Calculated band gap and formation energy for crystals that contain strontium

We calculated band gap and formation energy for 9 crystals that contain strontium. The method was PBE, and the program was VASP. The mean atomic mass comes directly from the formula, not from the calculations. Calculations of this kind do not show whether all of these crystals can be made. Some exist only on paper.

| crystal | mean atomic mass (u) | band gap (eV) | formation energy (eV/atom) |
|---|---|---|---|
| Sr3CaSe4 (Cmmm) | 77.35 | 2.18 | -2.05 |
| SrCa2Ni3O6 (Cmmm) | 36.65 | 0.00 | -1.81 |
| Ba2SrCaTi4O12 (I4/mmm) | 39.29 | 1.75 | -3.10 |
| BaSr2Ti3O9 (P4/mmm) | 40.01 | 1.76 | -3.13 |
| Ba2SrHf3O9 (P-3m1) | 69.45 | 3.60 | -3.38 |
| Sr2Ru2N3F3 (Fmm2) | 47.64 | 0.00 | -1.31 |
| BaSrCuO3 (Pmmn) | 56.08 | 0.00 | -2.00 |
| Sr3Li4PbN4 (I-42m) | 46.15 | 0.73 | -0.36 |
| SrPdPt4 (P-6m2) | 162.39 | 0.00 | -0.53 |

On the whole, the band gap drops as the formation energy rises. One exception involves Sr3Li4PbN4 and SrCa2Ni3O6. Of the two, Sr3Li4PbN4 has the higher formation energy, -0.36 eV/atom to -1.81 eV/atom. Its band gap, at 0.73 eV, is larger than the 0.00 eV of SrCa2Ni3O6. Sr3Li4PbN4 has the highest formation energy in the table, at -0.36 eV/atom. Ba2SrHf3O9 has the lowest, at -3.38 eV/atom.